## Band gap and ionisation energy of films that contain sulfur

The 10 films that contain sulfur in the table come with their band gap and ionisation energy. These are LDA results from GPAW 26.7.0. Structure relaxation was done separately, with PBEsol.

```
crystal       crystal structure                    film  band gap (eV)  ionisation energy (eV)
RbInS2(110)               I-42d                  10.4 Å          1.929                    5.33
TiSnS4(110)                Imma                  12.5 Å          0.375                    6.19
SnS(010)                   Pnma                   8.0 Å          1.036                    5.34
TeS2(10-11)                   –  10 Å, S at the surface          0.275                    5.52
HfSnS4(110)                   –   8 Å, S at the surface          0.819                    6.37
HfSnS3(010)                Pnma                   5.5 Å          1.516                    5.91
CdS(110)            zinc blende                   8.3 Å          1.524                    6.19
HgS(10-10)               P6_3mc                   7.2 Å          0.234                    5.15
SrSnS3(010)                Pnma                   5.8 Å          1.412                    6.29
In2CS(11-20)                R3m                   3.8 Å          1.121                    5.36
```

Sorting by ionisation energy does not bring any clear order into the band gap. Of all entries, RbInS2(110) has the largest band gap, 1.929 eV. HgS(10-10) has the smallest one, 0.234 eV. Compare RbInS2(110) and In2CS(11-20). The ionisation energy is almost equal (5.33 eV and 5.36 eV). The band gap is clearly different (1.929 eV and 1.121 eV).